**Log entry: band gaps of crystals of space group P3m1**

I calculated the band gaps of 16 crystals of space group P3m1 with WC in Elk 10.4.9, and the table below lists the results. All geometries come from an earlier relaxation with PBE. The mean atomic mass is fixed by the formula, so it is not part of the calculated results.

| crystal | band gap (eV) | mean atomic mass (u) |
|---|---|---|
| Al2PN | 0.00 | 24.74 |
| GaBPN | 0.35 | 31.38 |
| ScGaN2 | 1.97 | 35.67 |
| GaAlP2 | 1.43 | 39.66 |
| Al2AsP | 1.62 | 39.96 |
| MgSnN2 | 0.00 | 42.76 |
| Si5Sn | 0.00 | 43.19 |
| YScInN3 | 1.14 | 48.45 |
| Si3Sn | 0.00 | 50.74 |
| TaCr2MoCN3 | 0.00 | 54.37 |
| LaYO3 | 3.94 | 55.16 |
| Ga2AsP | 0.60 | 61.34 |
| In2AsP | 0.00 | 83.88 |
| ZnCdSe2 | 0.47 | 83.93 |
| RuW3N4 | 0.00 | 88.58 |
| MgCdTe2 | 1.12 | 97.98 |

The band gap does not follow the mean atomic mass in any obvious way here. Going down the group in the series Al2AsP 1.62 eV, Ga2AsP 0.60 eV, In2AsP 0.00 eV, the band gap falls at each step. Similar mean atomic mass, different band gap: TaCr2MoCN3 has 54.37 u and 0.00 eV, LaYO3 has 55.16 u and 3.94 eV.